A table of crystals of space group Imm2 that contain nitrogen with band gaps

The band gaps below are computed values. We got them with HSE06 in VASP, for 11 crystals of space group Imm2 that contain nitrogen. One thing to know: the crystal structures came from an earlier relaxation with r2SCAN. The mean atomic mass isn't a calculated result. It follows straight from the formula.

| crystal | band gap (eV) | mean atomic mass (u) |
|---|---|---|
| AlB2N3 | 4.432 | 15 |
| Al2GaP2N | 1.635 | 33 |
| YGaInN3 | 1.648 | 53 |
| LuScAlN3 | 1.530 | 48 |
| GaInBN3 | 2.277 | 40 |
| MgZnW2N4 | 1.215 | 64 |
| YSc2AlInN5 | 1.868 | 39 |
| Sc2Al2InN5 | 2.546 | 33 |
| YAlGaN3 | 2.643 | 38 |
| Ga5P4N | 1.110 | 49 |
| Sc3AlInN5 | 1.960 | 35 |

Which crystal has the largest band gap? That's AlB2N3, at 4.432 eV. The smallest belongs to Ga5P4N, at 1.110 eV. Put the band gap next to the mean atomic mass. Mostly, when one goes up, the other goes down. But look at GaInBN3 and Al2GaP2N. GaInBN3 has the larger band gap, 2.277 eV against 1.635 eV. Yet its mean atomic mass is higher: 40 u against 33 u. Compare Al2GaP2N and YGaInN3. The band gap is almost the same, 1.635 eV and 1.648 eV. The mean atomic mass isn't: 33 u against 53 u. Mean band gap: 2.373 eV for the 7 crystals that contain aluminium, 1.562 eV for the others.